A table of volume per atom, maximum zone-centre phonon frequency without LO shift and minimum optical phonon frequency for crystals of two elements

Each row of the table is one of 8 crystals of two elements. The volume per atom, maximum zone-centre phonon frequency without LO shift and minimum optical phonon frequency are given for each. The calculations used PW91 and were run in VASP.

\begin{tabular}{lrrr}
\hline
crystal & volume per atom (Å³) & max. phonon at Γ, no LO shift (cm⁻¹) & min. optical phonon at Γ (cm⁻¹) \\
\hline
BN (wurtzite) & 5.967 & 1113.7 & 473.7 \\
Na2Te (antifluorite) & 32.814 & 157.5 & 132.9 \\
RuW (P4/mmm) & 14.966 & 199.0 & 133.4 \\
Nb3W (P4/mmm) & 17.662 & 233.5 & 105.6 \\
SiGe (wurtzite) & 22.104 & 397.1 & 70.2 \\
CaCl2 (Pnnm) & 28.923 & 239.2 & 25.6 \\
RuMo (P4/mmm) & 14.817 & 199.1 & 148.3 \\
SiGe (Pmna) & 22.108 & 475.9 & 72.1 \\
\hline
\end{tabular}

Now compare volume per atom and minimum optical phonon frequency. Crystals with a larger volume per atom mostly have a lower minimum optical phonon frequency. This is a tendency, not a strict rule. Not every pair follows the trend. For Na2Te the volume per atom is 32.814 Å³ and the minimum optical phonon frequency is 132.9 cm⁻¹. For SiGe (wurtzite) they are 22.104 Å³ and 70.2 cm⁻¹. So Na2Te has the larger volume per atom, but its minimum optical phonon frequency is higher.